**Computed band gap and ionisation energy across films that contain indium**

Calculations with LDA in CP2K gave the band gap and ionisation energy shown here. The set covers 13 films that contain indium. Structures come from an earlier relaxation with PBEsol.

| crystal | crystal structure | film | band gap (eV) | ionisation energy (eV) |
|---|---|---|---|---|
| Al2GaIn3As3P3(010) | Cm | 18.4 Å | 1.0 | 5.291 |
| InAs(10-10) | wurtzite | 11.1 Å | 0.5 | 4.954 |
| AlIn2Sb2P(010) | Cm | 6.6 Å | 0.3 | 5.147 |
| InTe(101) | I4/mcm | 8.1 Å | 0.2 | 4.473 |
| Ga2In2BiP3(010) | Cm | 8.2 Å | 0.9 | 4.961 |
| GaInN2(11-20) | P3m1 | 8.4 Å | 0.7 | 5.758 |
| Ga3In2As5(11-20) | R3m | 8.2 Å | 1.0 | 5.014 |
| GaInO3(0001) | R-3 | 14.1 Å | 1.6 | 6.646 |
| AlInP2(11-20) | P3m1 | 18.0 Å | 1.2 | 5.407 |
| Ga4InAs2P3(010) | Cm | 5.9 Å | 0.3 | 5.286 |
| Ga4InAs5(11-20) | R3m | 8.1 Å | 1.0 | 5.013 |
| GaInP2(100) | Pmn2_1 | 6.0 Å | 1.1 | 5.708 |
| Al3InN4(11-20) | P3m1 | 6.4 Å | 1.5 | 5.757 |

In most cases, where the band gap is larger, the ionisation energy is higher. Compare Ga2In2BiP3(010) and Ga4InAs2P3(010). Ga2In2BiP3(010) has the larger band gap, 0.9 eV against 0.3 eV. Its ionisation energy, 4.961 eV, is still lower than the 5.286 eV of Ga4InAs2P3(010). The ionisation energy is highest for GaInO3(0001) and lowest for InTe(101). The two values are 6.646 eV and 4.473 eV.